Calculated surface energy and work function of films with (100) faces

The values in this table come from PBE calculations in VASP 6.6.1 and cover the surface energy and work function of 16 films with (100) faces.

```
crystal        crystal structure    film  surface energy (J/m²)  work function (eV)
NbMoAs4(100)                C2/m  12.6 Å                  0.203                4.70
MgHg2(100)                I4/mmm   9.8 Å                  0.455                3.95
BaZn2Ga2(100)             P4/nmm   9.0 Å                  0.709                3.39
AlGa4As5(100)                I-4   4.5 Å                  0.838                4.81
Cu3Se2(100)              P-42_1m   6.4 Å                  0.885                5.36
AlNiPtAs(100)             Pmn2_1   7.4 Å                  1.168                4.70
NiPtGe(100)                I-4m2   5.8 Å                  1.220                4.76
ScNbSi2(100)              Pmn2_1   5.5 Å                  1.742                3.85
TiMoSi2(100)              Pmn2_1   5.9 Å                  1.888                4.41
TiVW2N2(100)                Imm2   8.4 Å                  1.915                3.84
NiSi(100)                   Pnma  10.4 Å                  2.079                4.83
MnFeNi2(100)               I-4m2   5.3 Å                  2.086                4.44
Fe2CoNi(100)                Imm2   7.4 Å                  2.139                4.21
Hf4CdPd(100)                C2/m  17.8 Å                  2.649                3.94
Nb2CN(100)                  Imm2   7.5 Å                  2.670                3.97
TiW2(100)                   Fmmm   7.9 Å                  3.025                3.99
```

Of all entries, Cu3Se2(100) reaches the largest work function (5.36 eV), while BaZn2Ga2(100) shows the smallest (3.39 eV). We find no clear link between the surface energy and the work function in this set. The 3 crystals that contain arsenic have a mean work function of 4.74 eV, the others a mean of 4.23 eV.